We calculated the elastic constant C44, Poisson's ratio and elastic constant C12 of 16 crystals of space group P3m1 at the PET-OMat-S level with UPET 0.3.1. The values are listed in the table below.

```
crystal,C44 (GPa),Poisson's ratio,C12 (GPa)
InSiCN,90.86,0.2231,82.8
Y3Sc2InN6,93.55,0.2375,95.5
Si5Ge5Pb2,27.67,0.2627,30.2
ZnSiN2,72.77,0.2653,109.7
In2AsP,23.64,0.2738,37.6
ZrHf4NbN6,173.45,0.2762,156.9
Al2InBAs4,30.62,0.2865,43.9
Zn4TeSe2S,20.91,0.2946,39.0
AlCoAg,37.19,0.3372,90.3
ZnCd3SeS3,16.68,0.3419,42.5
CoAuSn2,43.31,0.3425,69.3
HfSi3C4,13.45,0.3461,86.8
Mg2Cd4Se3S3,14.88,0.3500,40.4
Cd5HgSe4S2,13.90,0.3503,38.4
Al2In4Sb3N3,11.61,0.4011,39.1
MgPbTeSe,1.45,0.4619,27.6
```

The Poisson's ratio and the elastic constant C44 are inversely correlated in this set: a higher Poisson's ratio is mostly accompanied by a lower elastic constant C44. A comparison of CoAuSn2 and In2AsP runs against this tendency. CoAuSn2 has the higher Poisson's ratio of the two (0.3425 against 0.2738), while its elastic constant C44 (43.31 GPa) is higher than that of In2AsP (23.64 GPa). Taking the 5 entries that contain selenium separately, we obtain a mean Poisson's ratio of 0.3597, against 0.2956 for the rest of the table.